For 9 films with (11-20) faces, the band gap, surface energy, work function and mean nearest-neighbour distance were calculated with PBE, using GPAW 26.7.0. The results are collected in the following table.

| crystal | crystal structure | film | band gap (eV) | surface energy (J/m²) | work function (eV) | mean nearest-neighbour distance (Å) |
|---|---|---|---|---|---|---|
| MoB2(11-20) | R-3m | 4.5 Å | 0.00 | 2.990 | 4.873 | 1.889 |
| Ti2C(11-20) | R-3m | 6.2 Å | 0.00 | 2.902 | 3.141 | 2.051 |
| TaSiC2(11-20) | P6_3mc | 8.1 Å | 0.00 | 1.810 | 4.037 | 1.921 |
| Al(11-20) | hcp | 10.0 Å | 0.00 | 0.966 | 4.073 | 2.770 |
| CoAg(11-20) | WC type | 8.1 Å | 0.00 | 0.924 | 4.214 | 2.486 |
| ZnInNiSb(11-20) | P3m1 | 6.4 Å | 0.00 | 0.766 | 4.514 | 2.551 |
| YTe(11-20) | NiAs type | 8.5 Å | 0.00 | 0.690 | 3.154 | 3.022 |
| Ca2P(11-20) | R-3m | 6.2 Å | 0.00 | 0.665 | 2.807 | 2.748 |
| In2Bi(11-20) | P6_3/mmc | 8.3 Å | 0.00 | 0.262 | 3.721 | 3.187 |

Where the mean nearest-neighbour distance was larger, the surface energy was mostly lower. One exception was Al(11-20): its mean nearest-neighbour distance was larger than that of ZnInNiSb(11-20) (2.770 Å against 2.551 Å), yet its surface energy, 0.966 J/m², was higher than the 0.766 J/m² of ZnInNiSb(11-20). With a mean nearest-neighbour distance of 1.889 Å for MoB2(11-20) and 1.921 Å for TaSiC2(11-20), the two were almost equal in this respect, yet their surface energy differed clearly, at 2.990 J/m² against 1.810 J/m². Among the crystals of the table, MoB2(11-20) had the highest surface energy, at 2.990 J/m², and In2Bi(11-20) the lowest, at 0.262 J/m².